Crystals that contain gallium: basal-plane lattice thermal conductivity at 300 K and density

This table collects calculated basal-plane lattice thermal conductivity at 300 K and density for 9 crystals that contain gallium, obtained with PBEsol as implemented in the unnamed code.

```json
[
  {"crystal": "Al2GaInP4", "structure": "P-4m2", "basal-plane lattice thermal conductivity at 300 K (W/(m K))": 34, "density (g/cm³)": 3.498},
  {"crystal": "Ga3InAs2P2", "structure": "P3m1", "basal-plane lattice thermal conductivity at 300 K (W/(m K))": 17, "density (g/cm³)": 4.914},
  {"crystal": "Ga5SbAs3P", "structure": "R3m", "basal-plane lattice thermal conductivity at 300 K (W/(m K))": 22, "density (g/cm³)": 5.180},
  {"crystal": "Ga3AlN4", "structure": "R3m", "basal-plane lattice thermal conductivity at 300 K (W/(m K))": 140, "density (g/cm³)": 5.438},
  {"crystal": "GaIn2As3", "structure": "I-4m2", "basal-plane lattice thermal conductivity at 300 K (W/(m K))": 16, "density (g/cm³)": 5.520},
  {"crystal": "GaSb", "structure": "wurtzite", "basal-plane lattice thermal conductivity at 300 K (W/(m K))": 25, "density (g/cm³)": 5.579},
  {"crystal": "Ga4In3Sb7", "structure": "R3m", "basal-plane lattice thermal conductivity at 300 K (W/(m K))": 10, "density (g/cm³)": 5.614},
  {"crystal": "Ga3In2Sb5", "structure": "I-4m2", "basal-plane lattice thermal conductivity at 300 K (W/(m K))": 11, "density (g/cm³)": 5.627},
  {"crystal": "GaCuSe2", "structure": "I-42d", "basal-plane lattice thermal conductivity at 300 K (W/(m K))": 9, "density (g/cm³)": 5.631}
]
```

In general, a higher basal-plane lattice thermal conductivity at 300 K goes with a lower density in this table, though not in every case. Compared with Ga3InAs2P2, Ga3AlN4 has the higher basal-plane lattice thermal conductivity at 300 K (140 W/(m K) against 17 W/(m K)), but its density, 5.438 g/cm³, is higher than the 4.914 g/cm³ of Ga3InAs2P2. Averaged over the 3 crystals that contain phosphorus, the density is 4.531 g/cm³, compared with 5.568 g/cm³ for the rest.